Work function and density of states near the Fermi level of films with (110) faces that contain germanium

The table below lists 16 films with (110) faces that contain germanium with their work function and density of states near the Fermi level, all of them calculated with r2SCAN in VASP 6.6.1. The crystal structures were relaxed beforehand with PBEsol, and these calculations start from those structures.

```json
[
  {"crystal": "LaNi2SiGe(110)", "crystal structure": "I4mm", "film": "4.1 Å", "work function (eV)": 3.82, "DOS within 0.2 eV of the Fermi level (states/eV per atom)": 0.695},
  {"crystal": "Mn2CoGe(110)", "crystal structure": "F-43m", "film": "4.0 Å", "work function (eV)": 4.20, "DOS within 0.2 eV of the Fermi level (states/eV per atom)": 0.618},
  {"crystal": "CoNiSiGe(110)", "crystal structure": "Pmm2", "film": "8.9 Å", "work function (eV)": 4.84, "DOS within 0.2 eV of the Fermi level (states/eV per atom)": 0.605},
  {"crystal": "NiRuGe2(110)", "crystal structure": "P4/mmm", "film": "4.3 Å", "work function (eV)": 4.82, "DOS within 0.2 eV of the Fermi level (states/eV per atom)": 0.585},
  {"crystal": "NiGe(110)", "crystal structure": "Pnma", "film": "5.8 Å", "work function (eV)": 4.58, "DOS within 0.2 eV of the Fermi level (states/eV per atom)": 0.524},
  {"crystal": "TiSiGe(110)", "crystal structure": "F222", "film": "8.4 Å", "work function (eV)": 4.00, "DOS within 0.2 eV of the Fermi level (states/eV per atom)": 0.509},
  {"crystal": "La5Al3In2Ge5(110)", "crystal structure": "–", "film": "8 Å, In at the surface", "work function (eV)": 3.66, "DOS within 0.2 eV of the Fermi level (states/eV per atom)": 0.480},
  {"crystal": "LaAlGe(110)", "crystal structure": "–", "film": "8 Å, Al at the surface", "work function (eV)": 3.59, "DOS within 0.2 eV of the Fermi level (states/eV per atom)": 0.469},
  {"crystal": "MoSiGe(110)", "crystal structure": "C2/m", "film": "12.0 Å", "work function (eV)": 5.00, "DOS within 0.2 eV of the Fermi level (states/eV per atom)": 0.458},
  {"crystal": "GeSnSb2(110)", "crystal structure": "I-42d", "film": "8.6 Å", "work function (eV)": 4.29, "DOS within 0.2 eV of the Fermi level (states/eV per atom)": 0.420},
  {"crystal": "Al6Rh5Ru5Ge4(110)", "crystal structure": "–", "film": "10 Å, Ge at the surface", "work function (eV)": 4.81, "DOS within 0.2 eV of the Fermi level (states/eV per atom)": 0.417},
  {"crystal": "Li2AgGe(110)", "crystal structure": "Heusler", "film": "8.7 Å", "work function (eV)": 3.37, "DOS within 0.2 eV of the Fermi level (states/eV per atom)": 0.369},
  {"crystal": "Zr3Si2Ge(110)", "crystal structure": "–", "film": "10 Å, Ge at the surface", "work function (eV)": 4.42, "DOS within 0.2 eV of the Fermi level (states/eV per atom)": 0.319},
  {"crystal": "Ti7Ru14Si5Ge2(110)", "crystal structure": "–", "film": "15 Å, Ge at the surface", "work function (eV)": 4.28, "DOS within 0.2 eV of the Fermi level (states/eV per atom)": 0.274},
  {"crystal": "NiPdSiGe(110)", "crystal structure": "Pmm2", "film": "9.3 Å", "work function (eV)": 4.76, "DOS within 0.2 eV of the Fermi level (states/eV per atom)": 0.261},
  {"crystal": "Si2GeC(110)", "crystal structure": "Pmn2_1", "film": "9.2 Å", "work function (eV)": 4.38, "DOS within 0.2 eV of the Fermi level (states/eV per atom)": 0.179}
]
```

Of all the crystals here, the work function is largest for MoSiGe(110) (5.00 eV) and smallest for Li2AgGe(110) (3.37 eV). As far as this table goes, the density of states near the Fermi level and the work function have no clear connection. Averaged over the 3 crystals that contain lanthanum, the work function is 3.69 eV. For the remaining ones it is 4.44 eV.